What follows are the calculated band gap, maximum atomic spin moment and density of 8 crystals that contain chlorine. The method was r2SCAN, and the program was the unnamed code.

```
crystal             band gap (eV)  max. spin moment of an atom (μB)  density (g/cm³)
Na6MnCl8 (Fm-3m)             3.78                             4.474            2.275
PaCl4 (I4_1/amd)             0.60                             0.927            4.578
K3MoCl6 (Fm-3m)              2.45                             2.038            2.312
K6MnCl8 (Fm-3m)              3.98                             4.502            1.995
K2CuCl4 (P4/mmm)             0.83                             0.556            2.296
Cs2CoNiCl6 (P-3m1)           1.68                             2.598            3.667
SmClO (P4/nmm)               0.17                             4.929            6.282
KMnCuCl6 (P312)              0.00                             3.948            2.602
```

Look down the table, and a pattern appears. A higher density generally goes with a smaller band gap. PaCl4 and KMnCuCl6 break the pattern. The density of PaCl4, 4.578 g/cm³, is higher than the 2.602 g/cm³ of KMnCuCl6. Even so, its band gap is larger: 0.60 eV against 0.00 eV.